The table lists maximum zone-centre phonon frequency without LO shift, mean nearest-neighbour distance and density for 16 crystals that contain aluminium, calculated at the LDA level with Quantum ESPRESSO 7.5.

\begin{tabular}{lrrrr}
\hline
crystal & structure & max. phonon at Γ, no LO shift (cm⁻¹) & mean nearest-neighbour distance (Å) & density (g/cm³) \\
\hline
ScAl3 & Cu3Au type & 343.5 & 2.85 & 3.2 \\
GaAlP2 & Pmc2\_1 & 442.0 & 2.34 & 3.3 \\
AlB2N3 & P6\_3mc & 1256.5 & 1.59 & 3.5 \\
AlAs & wurtzite & 363.7 & 2.44 & 3.8 \\
Al2O3 & R-3c & 752.0 & 1.85 & 4.0 \\
TiAl & P4/mmm & 318.7 & 2.77 & 4.1 \\
AlSb & wurtzite & 325.7 & 2.64 & 4.3 \\
GaAlAs2 & Pmc2\_1 & 366.8 & 2.43 & 4.6 \\
GaAlN2 & P3m1 & 717.2 & 1.90 & 4.8 \\
GaAlN2 & Pmc2\_1 & 730.9 & 1.89 & 4.9 \\
Al2InSb3 & I-4m2 & 328.2 & 2.67 & 4.9 \\
NbAlO4 & C2/c & 799.3 & 1.84 & 5.5 \\
LaScAl2O6 & R32 & 783.4 & 1.94 & 5.6 \\
ScAlGa2N4 & Cmmm & 701.0 & 2.06 & 5.9 \\
AlAgGe & half-Heusler & 228.9 & 2.62 & 6.2 \\
TaAlRu2 & Heusler & 309.5 & 2.63 & 12.1 \\
\hline
\end{tabular}

Among these crystals, the highest maximum zone-centre phonon frequency without LO shift belongs to AlB2N3 and the lowest maximum zone-centre phonon frequency without LO shift to AlAgGe. Crystals with a larger mean nearest-neighbour distance mostly have a lower maximum zone-centre phonon frequency without LO shift, though not without exception. ScAl3 and AlAgGe go against this tendency: ScAl3 has the larger mean nearest-neighbour distance (2.85 Å against 2.62 Å), yet its maximum zone-centre phonon frequency without LO shift is higher (343.5 cm⁻¹ against 228.9 cm⁻¹). The 4 crystals that contain nitrogen have a mean maximum zone-centre phonon frequency without LO shift of 851.4 cm⁻¹, the others one of 446.8 cm⁻¹. The maximum zone-centre phonon frequency without LO shift decreases steadily through GaAlN2 (Pmc2_1) 730.9 cm⁻¹, GaAlP2 442.0 cm⁻¹, GaAlAs2 366.8 cm⁻¹, where a single element descends its group.

Calculations with LDA usually underestimate volumes slightly and therefore overestimate densities slightly.